### Change in volume per atom and distance to the site's neighbours for boron-doped crystals

Listed: change in volume per atom and distance to the site's neighbours of 8 boron-doped crystals. All values were calculated with GFN1-xTB in tblite.

```
crystal   crystal structure                     defect  change in volume (%)  mean distance to neighbours (Å)
C                      Fmmm  B-doped, cell of 48 atoms                  1.14                             1.49
Si3Ge6Sn                 Cm  B-doped, cell of 30 atoms                 -3.26                             2.16
GeSn            zinc blende  B-doped, cell of 32 atoms                 -4.38                             2.16
AlP             zinc blende  B-doped, cell of 54 atoms                 -1.69                             2.18
SiGe2Sn                 R3m  B-doped, cell of 28 atoms                 -3.26                             2.20
SiGeSn                P-3m1  B-doped, cell of 24 atoms                 -3.51                             2.20
Si9Sn5                  R3m  B-doped, cell of 42 atoms                 -3.02                             2.20
SiGe6Sn                P3m1  B-doped, cell of 32 atoms                 -2.64                             2.27
```

No clear relation between the change in volume per atom and the distance to the site's neighbours is seen in this table. Distance to the site's neighbours: maximum for B-doped SiGe6Sn (2.27 Å), minimum for B-doped C (1.49 Å).